A table of films that contain phosphorus and their work function, band gap and mean nearest-neighbour distance

Here we look at 12 films that contain phosphorus. For each one, the table gives the work function, band gap and mean nearest-neighbour distance, calculated with PBEsol using the unnamed code.

| crystal | crystal structure | film | work function (eV) | band gap (eV) | mean nearest-neighbour distance (Å) |
|---|---|---|---|---|---|
| Ta2AsP(11-20) | P-6m2 | 6.6 Å | 4.480 | 0.0 | 2.4820 |
| MnFeP2(010) | Pmn2_1 | 5.2 Å | 4.942 | 0.0 | 2.2500 |
| NiP2(001) | Pa-3 | 10.8 Å | 4.840 | 0.0 | 2.1684 |
| ZnP2(010) | Pna2_1 | 7.6 Å | 5.112 | 0.0 | 2.2340 |
| Ta2BP(11-20) | – | 8 Å, B at the surface | 4.480 | 0.0 | 2.2691 |
| Hf3P2(010) | Pnma | 5.3 Å | 3.921 | 0.0 | 2.5696 |
| Sc2BiP(11-20) | P6_3/mmc | 7.6 Å | 3.786 | 0.0 | 2.6305 |
| HfP(11-20) | P6_3/mmc | 7.3 Å | 4.089 | 0.0 | 2.4949 |
| Nb2AsP(010) | Imm2 | 11.9 Å | 4.563 | 0.0 | 2.5135 |
| Nb2As3P(010) | Cm | 10.0 Å | 4.489 | 0.0 | 2.5279 |
| Sr3P2(10-10) | P-3m1 | 13.2 Å | 3.521 | 0.0 | 2.9774 |
| NaMnP(100) | P4/nmm | 7.4 Å | 3.304 | 0.0 | 2.4722 |

There is a tendency here: a larger work function usually goes along with a smaller mean nearest-neighbour distance. Nb2As3P(010) and NaMnP(100) go against this. With 4.489 eV, Nb2As3P(010) has the larger work function (for NaMnP(100) it is 3.304 eV), but the mean nearest-neighbour distance of Nb2As3P(010), 2.5279 Å, is larger than that of NaMnP(100), 2.4722 Å. A further exception shows up when we compare Nb2AsP(010) with Ta2BP(11-20). Even though Nb2AsP(010) has the larger work function of the two (4.563 eV versus 4.480 eV), the mean nearest-neighbour distance of Nb2AsP(010) is larger, with 2.5135 Å while Ta2BP(11-20) reaches 2.2691 Å. The mean nearest-neighbour distance runs from 2.1684 Å for NiP2(001) up to 2.9774 Å for Sr3P2(10-10).